# Crystals of four elements: degree of spin polarisation near the Fermi level, density of states near the Fermi level and maximum atomic spin moment

I run LDA calculations in SIESTA for 11 crystals of four elements, and the table shows the resulting degree of spin polarisation near the Fermi level, density of states near the Fermi level and maximum atomic spin moment. Before these calculations, rev-vdW-DF2 serves to relax the crystal structures. I include the mean atomic mass for comparison, but it comes straight from the formula, not from the calculations.

```
crystal	structure	degree of spin polarisation (%)	mean atomic mass (u)	DOS within 0.2 eV of the Fermi level (states/eV per atom)	max. spin moment of an atom (μB)
CrNiBr3Cl3	R3	53.9	57.09	0.817	2.7
CoIrSb2O6	P4mm	44.3	59.07	0.727	2.1
MnCrBr3Cl3	R3	99.6	56.62	0.648	3.6
CoIrBi2O6	P4mm	51.5	76.51	0.637	1.5
CoIrAs2O6	P4mm	14.5	49.70	0.578	1.1
TiSi2SnC2	P3m1	16.2	41.13	0.466	0.2
Cr2SnPbO6	P4mm	99.9	52.59	0.392	2.0
HfVSe2S2	P-3m1	48.0	75.25	0.329	1.1
VWTe2Se2	P3m1	25.2	107.99	0.326	0.7
VSnSe2S2	P-3m1	71.4	65.29	0.306	1.2
VSn2SeS5	P3m1	88.6	58.63	0.265	1.2
```

- Of all the crystals here, Cr2SnPbO6 comes out with the highest degree of spin polarisation near the Fermi level (99.9 %), while CoIrAs2O6 has the lowest (14.5 %).
- On the whole, the maximum atomic spin moment rises with the degree of spin polarisation near the Fermi level: where the degree of spin polarisation near the Fermi level is higher, the maximum atomic spin moment tends to be larger too.
- Compare VSnSe2S2 with CoIrSb2O6. The degree of spin polarisation near the Fermi level is 71.4 % for VSnSe2S2 and 44.3 % for CoIrSb2O6. The maximum atomic spin moment is 1.2 μB and 2.1 μB. So VSnSe2S2 has the higher degree of spin polarisation near the Fermi level and yet the smaller maximum atomic spin moment.
- With one element going down a group (CoIrAs2O6 14.5 %, CoIrSb2O6 44.3 %, CoIrBi2O6 51.5 %), the degree of spin polarisation near the Fermi level rises step by step.